Calculated change in volume per atom and distance to the site's neighbours of point defects in crystals that contain selenium

This table covers 9 point defects in crystals that contain selenium. For each crystal it gives the change in volume per atom and distance to the site's neighbours. The values come from calculations with PBEsol, run in the unnamed code.

| crystal | crystal structure | defect | change in volume (%) | mean distance to neighbours (Å) |
|---|---|---|---|---|
| Sb4Te5Se | P1 | As-doped, cell of 40 atoms | -1.4 | 2.7545 |
| Mg2SeS | R3m | Br-doped, cell of 32 atoms | 1.6 | 2.7494 |
| Ga4GeSb2Se | I-42m | Sn-doped, cell of 40 atoms | -0.3 | 2.5814 |
| Zn3Cd2SeS4 | R3m | 25% As | 1.6 | 2.5755 |
| AlCuSe2 | I-42d | 10% Ag | 1.2 | 2.5705 |
| In2Cu2SeS3 | C2 | 12.5% Hg | -0.1 | 2.5589 |
| Hg5Te2Se2S | Cm | Ga-doped, cell of 30 atoms | -0.7 | 2.5335 |
| Cd6SeS5 | P3m1 | P-doped, cell of 48 atoms | -0.6 | 2.4888 |
| Na3SbSe4 | I-43m | S-doped, cell of 32 atoms | -0.6 | 2.3575 |

In this table, the distance to the site's neighbours and the change in volume per atom show no clear relation.